The table lists Poisson's ratio, density and band gap for 6 crystals of space group P-43m that contain sulfur. We compute all values with LDA in SIESTA 5.4.2.

```
crystal  Poisson's ratio  density (g/cm³)  band gap (eV)
TaAu3S4            0.311            7.561            0.8
Tl4SnS4            0.420            7.141            0.7
ZnCd3S4            0.368            4.944            1.4
Zn3CuS4            0.370            4.386            0.0
Li3TaS4            0.262            2.647            3.0
Na7LiS4            0.264            1.936            2.7
```

Among these crystals, Tl4SnS4 shows the highest Poisson's ratio (0.420), while Li3TaS4 shows the lowest (0.262). The Poisson's ratio and the band gap tend to move in opposite directions: a higher Poisson's ratio usually comes with a smaller band gap. Tl4SnS4 and Zn3CuS4 do not fit the tendency. With the higher Poisson's ratio (0.420 against 0.370), Tl4SnS4 still has the larger band gap (0.7 eV against 0.0 eV).